Films with (001) faces compared by band gap and ionisation energy

The table below lists the band gap and ionisation energy of 10 films with (001) faces, as calculated with r2SCAN in the unnamed code.

```
crystal      crystal structure              film  band gap (eV)  ionisation energy (eV)
TiO2(001)               P2_1/c            10.0 Å            3.2                   8.032
GeO2(001)               rutile             8.7 Å            1.4                   7.336
NbGaO4(001)               P2/c             7.4 Å            3.1                   7.028
ScN(001)             rock salt            20.3 Å            0.3                   3.704
Li4HN(001)              I4_1/a             4.9 Å            1.4                   2.587
Si3Ge2(001)               C2/m   5.4 Å, H-capped            2.4                   5.436
ZrO2(001)                 Pnma            14.5 Å            4.4                   6.398
YSc2N3(001)               Immm            19.5 Å            0.2                   3.708
HfO2(001)               P2_1/c            10.5 Å            4.7                   7.475
Si(001)                diamond  12.2 Å, H-capped            1.3                   5.133
```

The ionisation energy ranges from 2.587 eV for Li4HN(001) to 8.032 eV for TiO2(001). By and large, ionisation energy and band gap rise together in this table, with a higher ionisation energy usually meaning a larger band gap. Not every pair fits, however. For GeO2(001) and ZrO2(001) the ionisation energy is 7.336 eV and 6.398 eV, and the band gap is 1.4 eV and 4.4 eV, so the higher ionisation energy here goes with the smaller band gap. YSc2N3(001) and Li4HN(001) also run against the tendency. Although the ionisation energy of YSc2N3(001) is higher (3.708 eV, compared with 2.587 eV for Li4HN(001)), its band gap is smaller, at 0.2 eV as opposed to 1.4 eV. The 3 crystals that contain nitrogen have a mean ionisation energy of 3.333 eV, the others one of 6.691 eV.